Computed formation energy, density, minimum direct gap and volume per atom for crystals that contain germanium

The following table contains calculated values of the formation energy, density, minimum direct gap and volume per atom for 9 crystals that contain germanium. The calculations were performed in SIESTA with AM05.

```
crystal     structure  formation energy (eV/atom)  density (g/cm³)  minimum direct gap (eV)  volume per atom (Å³)
Ge4Te2SeS        C2/m                     -0.1836            5.817                      0.2                 23.43
SiGe         wurtzite                      0.0342            3.860                      0.4                 21.67
SiGe              R3m                      0.0177            3.835                      0.7                 21.81
Li2GeSe3         Imm2                     -0.7587            3.707                      0.7                 24.14
HfGeSn2O8          Cm                     -1.9328            6.361                      1.9                 13.41
Zr3SiGe2N8         Pm                     -0.9549            4.597                      1.9                 14.43
Zn2GeO4         I-42m                     -1.4710            4.807                      2.2                 13.19
Ti3GeO8           R3m                     -2.6748            2.030                      3.5                 23.47
Hf3GeO8           R3m                     -2.8420            3.713                      5.1                 27.43
```

At 0.0342 eV/atom, the formation energy of SiGe (wurtzite) is the highest in this set. That of Hf3GeO8, at -2.8420 eV/atom, is the lowest. A tendency is apparent: where the minimum direct gap is larger, the formation energy is usually lower. This does not hold for SiGe (wurtzite) and Ge4Te2SeS. The minimum direct gap is 0.4 eV for SiGe (wurtzite) and 0.2 eV for Ge4Te2SeS, whereas the formation energy is 0.0342 eV/atom for SiGe (wurtzite) and -0.1836 eV/atom for Ge4Te2SeS, so that the formation energy of SiGe (wurtzite) is higher. A mean formation energy of -2.2302 eV/atom is obtained for the 4 crystals that contain oxygen, against -0.3691 eV/atom for all others.